## Crystals that contain cobalt: minimum optical phonon frequency, transverse speed of sound and maximum zone-centre phonon frequency without LO shift

This table gives the minimum optical phonon frequency, transverse speed of sound and maximum zone-centre phonon frequency without LO shift of 11 crystals that contain cobalt as calculated with MEAM in LAMMPS.

| crystal | structure | min. optical phonon at Γ (cm⁻¹) | transverse speed of sound (km/s) | max. phonon at Γ, no LO shift (cm⁻¹) |
|---|---|---|---|---|
| CoPt | Pmma | 85.34 | 2.20 | 220 |
| Mn4FeCo3 | P4/mmm | 98.66 | 2.23 | 247 |
| CoCu | Amm2 | 110.15 | 2.73 | 255 |
| Co7Cu | C2/m | 133.09 | 3.02 | 259 |
| MnCo3 | Cmmm | 41.39 | 2.47 | 261 |
| Fe5Co2 | C2/m | 98.49 | 3.16 | 293 |
| Fe7Co | Cmmm | 40.51 | 3.18 | 298 |
| Fe2Co3Ni3 | Pmmm | 144.11 | 3.26 | 302 |
| Fe2CoNi | Imm2 | 139.43 | 2.92 | 305 |
| CoNi | P4/mmm | 230.69 | 3.30 | 308 |
| MnFe2Co3 | Cmmm | 72.62 | 2.89 | 310 |

The highest transverse speed of sound in this set belongs to CoNi (3.30 km/s) and the lowest to CoPt (2.20 km/s). Crystals with a higher transverse speed of sound tend to have a higher maximum zone-centre phonon frequency without LO shift as well. Compare Fe7Co with MnFe2Co3: although Fe7Co has the higher transverse speed of sound, 3.18 km/s as opposed to 2.89 km/s, its maximum zone-centre phonon frequency without LO shift (298 cm⁻¹) is lower than that of MnFe2Co3 (310 cm⁻¹). If only the 3 crystals that contain manganese are taken, the mean transverse speed of sound is 2.53 km/s. For the crystals that remain it is 2.97 km/s.